**Crystals of space group Cm compared by band gaps**

Using SIESTA with WC, band gaps were calculated for 16 crystals of space group Cm. The table gives the results. Before these calculations, all structures had been relaxed using PBE. Mean atomic masses come from the formulas, not from the calculations.

```
crystal       band gap (eV)  mean atomic mass (u)
InCd2AgSe4             0.00                    95
TaNbAsP                0.00                    95
Zn2InAgSe4             0.00                    84
In6AsP5                0.20                    77
Cs6Cr2O5               0.00                    75
NbVAs4                 0.00                    74
Ga6AsP5                0.66                    54
Al2Ga2InAsP4           1.46                    51
YSc3In2N6              0.90                    45
Sc2In3BN6              0.87                    44
Ti2Nb3CrN6             0.00                    43
Ga3AlN4                2.26                    37
Mg2ZnCdO4              1.12                    36
Sc2Ga3BN6              2.11                    33
Al6AsP5                0.52                    33
Sc2Al3BN6              2.10                    22
```

The series Sc2Al3BN6 2.10 eV, Sc2Ga3BN6 2.11 eV, Sc2In3BN6 0.87 eV follows one element down its group, and the band gap goes up and down. Crystals with a higher mean atomic mass mostly have a smaller band gap, though not in every case.

Compare Al2Ga2InAsP4 with Al6AsP5. The mean atomic mass of Al2Ga2InAsP4 is 51 u, that of Al6AsP5 33 u, and yet the band gap of Al2Ga2InAsP4 (1.46 eV) is larger than that of Al6AsP5 (0.52 eV). The 4 crystals that contain gallium have a mean band gap of 1.62 eV. The others average 0.48 eV.